A table of volume per atom, density, maximum atomic spin moment and degree of spin polarisation near the Fermi level for crystals that contain manganese

All the values in the table below come from calculations, not measurements: PBEsol in GPAW 26.7.0 was used to work out the volume per atom, density, maximum atomic spin moment and degree of spin polarisation near the Fermi level of 13 crystals that contain manganese.

| crystal | volume per atom (Å³) | density (g/cm³) | max. spin moment of an atom (μB) | degree of spin polarisation (%) |
|---|---|---|---|---|
| MnMoB8 (P2/m) | 7.78 | 5.064 | 0.62 | 20.95 |
| Mn3InC (Pm-3m) | 11.56 | 8.382 | 1.43 | 35.99 |
| Mn2FeGe (Ama2) | 11.53 | 8.582 | 1.62 | 8.86 |
| CsMnP (P4/nmm) | 29.26 | 4.140 | 1.63 | 51.82 |
| MnRu3Ge4 (R3) | 13.83 | 9.734 | 2.23 | 3.43 |
| MnFeCo3Pd3 (P2/m) | 12.60 | 9.993 | 3.25 | 48.50 |
| MnAs (rock salt) | 16.22 | 6.646 | 3.36 | 12.66 |
| Mn2CoAu (P4/mmm) | 13.64 | 11.133 | 3.37 | 17.69 |
| MnRhGe (P-62m) | 14.35 | 8.891 | 3.47 | 42.79 |
| MnInNiAu (F-43m) | 15.40 | 11.467 | 3.59 | 29.15 |
| MnCoPt6 (P4/mmm) | 14.37 | 18.557 | 3.60 | 23.00 |
| MnGaSe2I (P2/m) | 25.53 | 5.327 | 3.95 | 11.03 |
| MnSe (zinc blende) | 24.62 | 4.515 | 4.19 | 39.83 |

Of the crystals in the table, CsMnP has the largest volume per atom, at 29.26 Å³, and MnMoB8 has the smallest, at 7.78 Å³. In most cases, a crystal whose maximum atomic spin moment is larger also has a larger volume per atom. Compared with CsMnP, MnRhGe has the larger maximum atomic spin moment (3.47 μB against 1.63 μB), yet its volume per atom of 14.35 Å³ is smaller than the 29.26 Å³ of CsMnP.